For each of 9 crystals of space group R-3 that contain fluorine, the maximum atomic spin moment, lattice parameter c and mean nearest-neighbour distance given in the table were obtained from PBE calculations carried out with VASP.

| crystal | max. spin moment of an atom (μB) | c (Å) | mean nearest-neighbour distance (Å) |
|---|---|---|---|
| LiMnF3 | 4.556 | 14.1347 | 2.03 |
| MnWF6 | 4.517 | 14.3274 | 2.00 |
| Li3FeF6 | 4.162 | 10.1979 | 1.94 |
| CrSnF6 | 3.028 | 14.1377 | 1.98 |
| LiRuF6 | 2.088 | 13.6506 | 1.91 |
| Li3VF6 | 1.857 | 10.1510 | 1.94 |
| LiIrF6 | 1.234 | 13.7134 | 1.93 |
| LiRhF6 | 1.156 | 13.6100 | 1.91 |
| Li3CuF6 | 1.068 | 10.1368 | 1.93 |

The data suggest a general tendency: where the mean nearest-neighbour distance is larger, the maximum atomic spin moment is usually larger too. One departure from the trend concerns LiIrF6 and LiRuF6. With 1.93 Å against 1.91 Å, LiIrF6 has the larger mean nearest-neighbour distance, but its maximum atomic spin moment (1.234 μB) is smaller than that of LiRuF6 (2.088 μB). With a maximum atomic spin moment of 4.556 μB, LiMnF3 stands at the top of the set. Li3CuF6 stands at the bottom, with 1.068 μB.